Here you find calculated change in volume per atom and distance to the site's neighbours for 13 gallium-doped crystals. The method is GFN1-xTB, and the program is tblite 0.8.0.

| crystal | crystal structure | defect | change in volume (%) | mean distance to neighbours (Å) |
|---|---|---|---|---|
| Si5GeSn2 | Cmm2 | Ga-doped, cell of 32 atoms | 0.41 | 2.6208 |
| Si7Sn | R3 | Ga-doped, cell of 32 atoms | 0.81 | 2.5934 |
| Si3Sn | R3m | Ga-doped, cell of 28 atoms | -0.43 | 2.4882 |
| C | I4_1/amd | Ga-doped, −1% biaxial strain in the (001) plane, cell of 32 atoms | 3.74 | 1.8260 |
| SiGe11 | P3m1 | Ga-doped, cell of 48 atoms | 0.47 | 2.5381 |
| SiGe2Sn | Pm | Ga-doped, cell of 24 atoms | 0.96 | 2.5064 |
| AlP | zinc blende | Ga-doped, cell of 32 atoms | 0.14 | 2.4722 |
| Si3Ge4Sn | I2_12_12_1 | Ga-doped, cell of 32 atoms | 0.88 | 2.5117 |
| GeSn | wurtzite | Ga-doped, cell of 36 atoms | -0.77 | 2.4910 |
| Si5Ge7Sn2 | R3m | Ga-doped, cell of 42 atoms | 0.39 | 2.5327 |
| SiGe4Sn | P3m1 | Ga-doped, cell of 24 atoms | 0.88 | 2.5363 |
| Si2Ge3Sn | Cm | Ga-doped, cell of 24 atoms | -0.72 | 2.5078 |
| Al8BiAs7 | Pmm2 | Ga-doped, cell of 32 atoms | 0.59 | 2.5500 |

In this table, distance to the site's neighbours and change in volume per atom show no clear relation. Ga-doped C has the largest change in volume per atom in the table, with 3.74 %. Ga-doped GeSn has the smallest change in volume per atom, with -0.77 %.